Table of formation energy and mean nearest-neighbour distance for crystals that contain arsenic

Calculations with PET-MAD-S 1.6 in UPET gave the formation energy and mean nearest-neighbour distance of 12 crystals that contain arsenic shown in the table. The mean atomic mass is not a calculated result. It follows from the chemical formula.

| crystal | mean atomic mass (u) | formation energy (eV/atom) | mean nearest-neighbour distance (Å) |
|---|---|---|---|
| Al2SbAs2P (Cm) | 59.4 | -0.2172 | 2.42 |
| Al2BAs3 (P3m1) | 48.3 | -0.2442 | 2.27 |
| In4Sb3As (Cm) | 112.4 | -0.2606 | 2.74 |
| AlIn2Sb2As (P3m1) | 95.8 | -0.2928 | 2.68 |
| In8Sb3As5 (Pm) | 103.7 | -0.3047 | 2.68 |
| AlGa3As2N2 (Cmm2) | 51.8 | -0.3444 | 2.11 |
| Ga3AgAs2Te2 (P-4m2) | 90.3 | -0.3751 | 2.56 |
| In2AsP (I-42d) | 83.9 | -0.3777 | 2.58 |
| NbAs2 (I4/mmm) | 80.9 | -0.3825 | 2.75 |
| AlGa7Sb2As5P (Pm) | 72.8 | -0.3907 | 2.46 |
| Al5GaAs6 (Pmm2) | 54.5 | -0.5868 | 2.46 |
| ZnAlAsS (R3m) | 49.8 | -0.8167 | 2.36 |

The largest value of mean nearest-neighbour distance belongs to NbAs2 (2.75 Å), the smallest to AlGa3As2N2 (2.11 Å). In most cases, the higher the mean atomic mass, the larger the mean nearest-neighbour distance. The tendency does not hold for AlIn2Sb2As compared with NbAs2. Although AlIn2Sb2As has the higher mean atomic mass (95.8 u, against 80.9 u for NbAs2), its mean nearest-neighbour distance of 2.68 Å is smaller than the 2.75 Å of NbAs2.